### Table of distance to the site's neighbours, density of states near the Fermi level and change in volume per atom for point defects in crystals that contain nitrogen

This table gives calculated distance to the site's neighbours, density of states near the Fermi level and change in volume per atom for 13 point defects in crystals that contain nitrogen. The method is r2SCAN, and the program is VASP.

| crystal | crystal structure | defect | mean distance to neighbours (Å) | DOS within 0.4 eV of the Fermi level (states/eV per atom) | change in volume (%) |
|---|---|---|---|---|---|
| Zr2Hf5N7 | R-3m | 14.3% C | 2.2749 | 0.280 | 1.1 |
| TaNb3N4 | Pmm2 | 16.7% V | 2.1727 | 0.211 | -2.2 |
| Zr3Hf5N8 | P2/m | 6.25% C | 2.2569 | 0.278 | 0.5 |
| TaNbN2 | P-3m1 | 4.17% O | 2.2921 | 0.282 | 0.0 |
| Zr3HfN4 | Pm-3m | C-doped, cell of 64 atoms | 2.2609 | 0.326 | 0.3 |
| Hf3VN4 | R-3m | 16.7% Zr | 2.2641 | 0.447 | 0.6 |
| Zr5TiN6 | Pmmm | Hf-doped, cell of 24 atoms | 2.2250 | 0.346 | -0.4 |
| TaMoN2 | Pmm2 | 12.5% O | 2.2762 | 0.395 | 1.2 |
| ZrMoN2 | P-6 | 11.1% Pb | 2.3567 | 0.252 | 1.4 |
| Zr4HfTi2N7 | Cm | 7.14% C | 2.2244 | 0.343 | 0.6 |
| Hf2CN | P4/mmm | Cl-doped, cell of 32 atoms | 2.5160 | 0.217 | 3.0 |
| Zr2HfCN2 | P-3m1 | B-doped, cell of 24 atoms | 2.3166 | 0.259 | 1.0 |
| Zr2HfTiN4 | P2/m | 25% S | 2.5233 | 0.338 | 13.6 |

Crystals with a larger change in volume per atom mostly have a larger distance to the site's neighbours as well. The tendency does not hold for Zr4HfTi2N7 with 7.14% C and TaNbN2 with 4.17% O. The change in volume per atom of Zr4HfTi2N7 with 7.14% C is larger (0.6 % against 0.0 %), but its distance to the site's neighbours is smaller (2.2244 Å against 2.2921 Å).